For 7 crystals with the zinc-blende structure I have computed the maximum zone-centre phonon frequency without LO shift and lattice parameter a with SevenNet-l3i5+D3(BJ), using SevenNet. The results are collected in the table below.

```
crystal  max. phonon at Γ, no LO shift (cm⁻¹)  a (Å)
AlN                                       644   4.37
GaN                                       529   4.52
HfC                                       484   5.01
InN                                       441   5.02
AlP                                       409   5.45
InP                                       338   5.89
InAs                                      202   6.12
```

The crystal that comes first by lattice parameter a comes last by maximum zone-centre phonon frequency without LO shift, and so on through the whole table with no exceptions. Along AlN 4.37 Å, GaN 4.52 Å, InN 5.02 Å, with one element replaced by the next one down its group each time, the lattice parameter a increases without interruption.